Results for crystals of space group R3m: effective hole mass, effective electron mass and volume per atom

All values below come from r2SCAN+D3(BJ) calculations in VASP and give the effective hole mass, effective electron mass and volume per atom of 12 crystals of space group R3m.

```
crystal    hole mass (mₑ)  electron mass (mₑ)  volume per atom (Å³)
MoH3F3                1.6               2.892                 8.230
MoTeSe                1.1               0.591                22.761
AlGaO3                0.9               0.335                10.025
W3MoS8                0.7               0.644                17.922
InSbSe3               0.5               0.196                26.237
Ga2SeS                0.4               0.401                23.058
In8SeS7               0.3               0.170                26.913
BiAsTeSe2             0.3               0.377                27.528
InBPN                 0.2               0.160                13.758
GaInSe2               0.2               0.127                27.001
GaTe                  0.2               0.259                30.351
Sb2Te2Se              0.2               0.114                30.608
```

The largest volume per atom belongs to Sb2Te2Se (30.608 Å³), the smallest to MoH3F3 (8.230 Å³). Crystals with a larger effective hole mass tend to have a smaller volume per atom. Not every pair follows the rule. The effective hole mass of InSbSe3 is larger than that of InBPN, 0.5 mₑ against 0.2 mₑ, yet its volume per atom, 26.237 Å³, is larger than that of InBPN, 13.758 Å³. The 7 crystals that contain selenium have a mean volume per atom of 26.301 Å³, the rest 16.057 Å³.